### Computed outward shift of the neighbours and defect formation energy of point defects in crystals that contain lithium

For 13 point defects in crystals that contain lithium, the outward shift of the neighbours and defect formation energy were computed at the PET-OMat-S level with UPET. The values are given in the table.

```
crystal     crystal structure                                                       defect  mean outward shift of neighbours (Å)  defect formation energy (eV)
Li6WSiS8                P-42m                   Li vacancy (site 2 of 3), cell of 31 atoms                                -0.159                           2.7
LiFeAs                 P4/nmm                                 As vacancy, cell of 23 atoms                                -0.129                           2.6
LiPd2Ge               Heusler                                 Li vacancy, cell of 31 atoms                                -0.047                           1.3
LiFeP                  P4/nmm                          Fe-on-Li antisite, cell of 24 atoms                                -0.024                           1.4
Li2AlGaTe4                I-4                          Al-on-Ga antisite, cell of 32 atoms                                -0.016                          -0.4
Li2TaNbO6                 R-3                          Ta-on-Nb antisite, cell of 40 atoms                                -0.013                          -1.2
Li3Au                   Fm-3m  Au-on-Li antisite (next to 4 Au and 4 Li), cell of 32 atoms                                 0.033                          -1.2
Li2MnCl4               I4/mmm                          Li-on-Mn antisite, cell of 28 atoms                                 0.054                          -1.2
Li7Sn2                   Cmmm            Sn-on-Li antisite (site 1 of 6), cell of 36 atoms                                 0.132                           2.5
LiAlSn2O6                  R3                   Sn vacancy (site 1 of 2), cell of 39 atoms                                 0.202                           8.9
Li2SnN2                 P-3m1                                 Sn vacancy, cell of 29 atoms                                 0.224                           5.5
LiCl                rock salt                                 Cl vacancy, cell of 53 atoms                                 0.255                          -0.2
SrLi4Se2I2             P4/mmm                    I vacancy (8-fold site), cell of 35 atoms                                 0.291                           3.0
```

No clear relation between the defect formation energy and the outward shift of the neighbours was found in this table. Grouping the crystals showed a mean outward shift of the neighbours of 0.186 Å for the 3 that contain tin, against 0.024 Å for all others. Among these crystals, the outward shift of the neighbours was largest for the I vacancy in SrLi4Se2I2, with 0.291 Å, and smallest for the Li vacancy in Li6WSiS8, with -0.159 Å. Neutral defects were assumed throughout. Atoms added or removed were exchanged with the pure elements when computing defect energies.